Calculations with PW91 in FLEUR were carried out for 7 crystals of three elements, and the resulting density of states at the Fermi level and Fermi velocity are collected below. The crystal structures had been relaxed beforehand with PBE. The mean atomic mass follows directly from the formula of each crystal and is not a calculated result.

| crystal | DOS at the Fermi level (states/eV per atom) | mean Fermi velocity (×10⁵ m/s) | mean atomic mass (u) |
|---|---|---|---|
| HfTiN2 (P-3m1) | 0.418 | 4.1 | 63.6 |
| HfVN2 (P-3m1) | 0.471 | 3.2 | 64.4 |
| HfRuN2 (P-3m1) | 0.695 | 2.0 | 76.9 |
| CuAgPd2 (C2/m) | 0.515 | 5.7 | 96.1 |
| HfWN2 (P-3m1) | 0.184 | 4.2 | 97.6 |
| AgAuPd2 (C2/m) | 0.570 | 5.3 | 129.4 |
| AgHgPd2 (C2/m) | 0.498 | 5.7 | 130.3 |

For the crystals listed, the mean atomic mass shows no clear dependence on the density of states at the Fermi level. The density of states at the Fermi level is highest for HfRuN2, with 0.695 states/eV per atom, and lowest for HfWN2, with 0.184 states/eV per atom.